## Crystals of three elements: elastic constant C44 and elastic constant C33

Calculations with r2SCAN+rVV10 in VASP 6.6.1 gave the elastic constant C44 and elastic constant C33 of the 7 crystals of three elements listed here.

| crystal | structure | C44 (GPa) | C33 (GPa) |
|---|---|---|---|
| BPO4 | I-4 | 73.6 | 182.5 |
| Ga3AsP2 | P3m1 | 47.9 | 175.7 |
| SnPb3O6 | R3 | 26.0 | 33.9 |
| AlTlSe2 | I4/mcm | 16.0 | 102.7 |
| ReSeS | R3m | 11.6 | 55.1 |
| Hf2Se3S | P3m1 | 10.7 | 36.6 |
| MgPbO2 | P4mm | 2.3 | 11.5 |

Crystals with a higher elastic constant C44 mostly had a higher elastic constant C33 as well. SnPb3O6 and ReSeS did not follow this tendency. SnPb3O6 had the higher elastic constant C44 of the two (26.0 GPa against 11.6 GPa), but its elastic constant C33 of 33.9 GPa was lower than the 55.1 GPa of ReSeS. At 182.5 GPa, BPO4 showed the highest elastic constant C33 of the table. MgPbO2 showed the lowest elastic constant C33, at 11.5 GPa.